# Table of elastic constant C44, lattice parameter a and maximum zone-centre phonon frequency without LO shift for crystals of space group P6_322

Below are the elastic constant C44, lattice parameter a and maximum zone-centre phonon frequency without LO shift for 7 crystals of space group P6_322. All values come from PBEsol calculations that I ran in VASP.

```
crystal  C44 (GPa)   a (Å)  max. phonon at Γ, no LO shift (cm⁻¹)
Cu5W            35  4.4513                                241.28
Pt3N            40  5.1820                                376.74
Ti3N            75  5.0922                                600.86
TaAl5           80  4.9812                                378.26
Al5Mo          108  4.8794                                410.32
Al5W           112  4.8771                                410.62
Hf3CN2         139  5.4548                                720.51
```

Of all entries, Hf3CN2 shows the highest elastic constant C44 (139 GPa), while Cu5W shows the lowest elastic constant C44 (35 GPa). In general, a higher maximum zone-centre phonon frequency without LO shift goes with a higher elastic constant C44 in this set, with some exceptions. An example against the trend: Ti3N has a higher maximum zone-centre phonon frequency without LO shift than Al5Mo, 600.86 cm⁻¹ compared with 410.32 cm⁻¹, and still a lower elastic constant C44, 75 GPa compared with 108 GPa.